The following table contains the distance to the site's neighbours and substitution energy of 16 copper-doped crystals. These values were obtained by calculation with PET-OMat-S+D3(BJ), run in UPET.

```
crystal     crystal structure                                                                defect  mean distance to neighbours (Å)  substitution energy (eV)
MgZnH4O4                 C2/m                                            Cu-doped, cell of 40 atoms                           2.1317                      5.37
Mg3ZnO4                 Pm-3m                                            Cu-doped, cell of 32 atoms                           2.1395                      5.30
MgSiN2                 Pna2_1                                            Cu-doped, cell of 32 atoms                           2.0942                      3.72
CaLi3MnN3                 R-3                                            Cu-doped, cell of 32 atoms                           2.1885                      3.56
ZnCdO2                   P3m1  Cu-doped, −2.4% biaxial strain in the (0001) plane, cell of 36 atoms                           1.9852                      2.65
CdCl2                   P-4m2                                            Cu-doped, cell of 24 atoms                           2.2746                      2.15
MgZnO2                 P4/mmm   Cu-doped, −1.5% biaxial strain in the (001) plane, cell of 32 atoms                           2.1142                      2.00
TiPtGe           half-Heusler                                            Cu-doped, cell of 24 atoms                           2.5035                      1.91
KMgAs                  P4/nmm                                            Cu-doped, cell of 24 atoms                           2.6555                      1.81
MgZn2S3                   R3m                                            Cu-doped, cell of 24 atoms                           2.3081                      1.73
ZrPtSi                   Pnma                                            Cu-doped, cell of 24 atoms                           2.4515                      1.70
MgZn3SeS3                 R3m                                            Cu-doped, cell of 32 atoms                           2.3124                      1.60
BeI2                     Ibam                                            Cu-doped, cell of 30 atoms                           2.5908                      1.52
MoSnS4                  P-6m2                                            Cu-doped, cell of 24 atoms                           2.4200                      1.01
MgZn5Te3S3                 Pm                                            Cu-doped, cell of 24 atoms                           2.4640                      0.96
Zn3In2S6                 P3m1                                            Cu-doped, cell of 33 atoms                           2.2941                      0.67
```

The distance to the site's neighbours ranged from 1.9852 Å for Cu-doped ZnCdO2 to 2.6555 Å for Cu-doped KMgAs. On the whole, where the substitution energy was higher, the distance to the site's neighbours was smaller. This tendency did not hold for Cu-doped KMgAs and Cu-doped Zn3In2S6. Although Cu-doped KMgAs had the higher substitution energy (1.81 eV against 0.67 eV), its distance to the site's neighbours of 2.6555 Å was larger than the 2.2941 Å of Cu-doped Zn3In2S6. All defects were treated as neutral, and their energies referred to atoms exchanged with the pure elements.